**Table of density and volume per atom for crystals of two elements**

The following table holds calculated values. It gives the density and volume per atom for 15 crystals of two elements. The calculations used PBEsol+D3(BJ)+ATM in GPAW 26.7.0. The mean atomic mass is fixed by the composition. It was not calculated.

| crystal | structure | density (g/cm³) | mean atomic mass (u) | volume per atom (Å³) |
|---|---|---|---|---|
| BN | wurtzite | 3.5 | 12 | 5.8 |
| Mn3Si | Fm-3m | 7.5 | 48 | 10.7 |
| NbCo2 | cubic Laves | 9.7 | 70 | 12.0 |
| HfC | NiAs type | 13.1 | 95 | 12.1 |
| ZrC | NiAs type | 6.9 | 52 | 12.4 |
| Cu3Ge | P-6m2 | 8.8 | 66 | 12.5 |
| Mo3Si | Pm-3n | 9.3 | 79 | 14.1 |
| MnPt3 | Cu3Au type | 18.6 | 160 | 14.2 |
| Li2S | antifluorite | 1.8 | 15 | 14.4 |
| CaC2 | I4/mmm | 2.4 | 21 | 15.0 |
| Au3Pd | Cu3Au type | 17.9 | 174 | 16.2 |
| Ag3Au | Cu3Au type | 13.3 | 130 | 16.3 |
| CdS | wurtzite | 5.0 | 72 | 24.0 |
| CsH | rock salt | 3.9 | 67 | 28.7 |
| KCl | rock salt | 2.1 | 37 | 28.9 |

In this table, the mean atomic mass and the volume per atom show no clear relation. The volume per atom ranges from 5.8 Å³ for BN to 28.9 Å³ for KCl.